# Films with (100) faces: minimum direct gap, electron affinity and ionisation energy

The table lists 8 films with (100) faces together with their minimum direct gap, electron affinity and ionisation energy, calculated with PBE+D3 in VASP. All calculations use structures relaxed beforehand with r2SCAN.

| crystal | crystal structure | film | minimum direct gap (eV) | electron affinity (eV) | ionisation energy (eV) |
|---|---|---|---|---|---|
| KAg2AsO4(100) | I-42m | 14.7 Å | 0.52 | 4.72 | 5.240 |
| MgCdHg3S5(100) | Imm2 | 8.3 Å | 1.17 | 4.60 | 5.763 |
| GaB2As3(100) | Imm2 | 7.2 Å | 0.46 | 4.57 | 5.019 |
| ZnCd2Se2S(100) | I-4m2 | 10.5 Å | 1.41 | 4.24 | 5.654 |
| Al2GaSbAs2(100) | I-4m2 | 8.4 Å | 1.03 | 4.04 | 4.860 |
| Al4GaSb5(100) | Imm2 | 8.7 Å | 0.77 | 4.03 | 4.788 |
| AlIn2SbAs2(100) | Imm2 | 8.7 Å | 0.95 | 3.89 | 4.836 |
| KAgSb2S4(100) | C2 | 6.8 Å | 1.68 | 3.12 | 4.809 |

A larger electron affinity goes, as a rule, with a higher ionisation energy. A counterexample is provided by KAg2AsO4(100) and MgCdHg3S5(100). The electron affinity is 4.72 eV for KAg2AsO4(100) and 4.60 eV for MgCdHg3S5(100), so that of KAg2AsO4(100) is larger. The ionisation energy is 5.240 eV for KAg2AsO4(100) and 5.763 eV for MgCdHg3S5(100), so that of KAg2AsO4(100) is lower.